### Distance to the site's neighbours and change in volume per atom for a set of point defects in crystals that contain gallium

For 9 point defects in crystals that contain gallium I calculated the distance to the site's neighbours and change in volume per atom with PET-OMat-S+D3(BJ), running the calculations in UPET 0.3.1. The table lists the results.

<table>
<tr><th>crystal</th><th>crystal structure</th><th>defect</th><th>mean distance to neighbours (Å)</th><th>change in volume (%)</th></tr>
<tr><td>AlGa4As5</td><td>I-4</td><td>Sn-doped, cell of 40 atoms</td><td>2.6180</td><td>1.40</td></tr>
<tr><td>Ga3In2As5</td><td>R3m</td><td>Pb-doped, cell of 30 atoms</td><td>2.7085</td><td>1.13</td></tr>
<tr><td>Ga3InTe2Se2</td><td>P3m1</td><td>25% Sn</td><td>2.6677</td><td>0.14</td></tr>
<tr><td>Ga4TeSe2S</td><td>P3m1</td><td>I-doped, cell of 32 atoms</td><td>2.7548</td><td>0.11</td></tr>
<tr><td>GaInAs2</td><td>P-4m2</td><td>12.5% Ge</td><td>2.5251</td><td>0.00</td></tr>
<tr><td>GaAs</td><td>zinc blende</td><td>S-doped, cell of 32 atoms</td><td>2.4811</td><td>-0.16</td></tr>
<tr><td>GaInSe2</td><td>P-3m1</td><td>12.5% Fe, −1.2% biaxial strain in the (0001) plane</td><td>2.4567</td><td>-0.86</td></tr>
<tr><td>Al2Ga4SbAs5</td><td>P3m1</td><td>12.5% Be</td><td>2.2979</td><td>-1.41</td></tr>
<tr><td>GaInSb2</td><td>R3m</td><td>25% Zn, −1.5% biaxial strain in the (0001) plane</td><td>2.6174</td><td>-1.51</td></tr>
</table>

The distance to the site's neighbours ranges from 2.2979 Å for Al2Ga4SbAs5 with 12.5% Be up to 2.7548 Å for I-doped Ga4TeSe2S. As a rule, the distance to the site's neighbours is larger where the change in volume per atom is larger, though not in every case. Compare Sn-doped AlGa4As5 with I-doped Ga4TeSe2S. With 1.40 % against 0.11 %, Sn-doped AlGa4As5 has a larger change in volume per atom, yet its distance to the site's neighbours of 2.6180 Å is smaller than the 2.7548 Å of I-doped Ga4TeSe2S.